### Data set of sheets that contain niobium: in-plane Young's modulus and mean nearest-neighbour distance

The in-plane Young's modulus and mean nearest-neighbour distance listed here for 10 sheets that contain niobium are calculated values. We obtained them with PET-MAD-S 1.6 in UPET 0.3.1.

```
crystal  in-plane Young's modulus (N/m)  mean nearest-neighbour distance (Å)
Nb3SnS8                           64.60                               2.4939
NbSnS4                            61.24                               2.4966
NbSn3S8                           60.59                               2.5314
NbSeS                             56.76                               2.5199
NbSe2                             54.23                               2.6083
NbMoTe4                           52.91                               2.7654
NbS2Cl2                           52.83                               2.3309
NbS2Br2                           44.50                               2.3936
NbS2I2                            37.21                               2.4909
NbTeSe                            34.47                               2.6732
```

The largest mean nearest-neighbour distance here is that of NbMoTe4, 2.7654 Å, and the smallest is that of NbS2Cl2, 2.3309 Å. Sorting by in-plane Young's modulus does not put the crystals in any recognisable order of mean nearest-neighbour distance.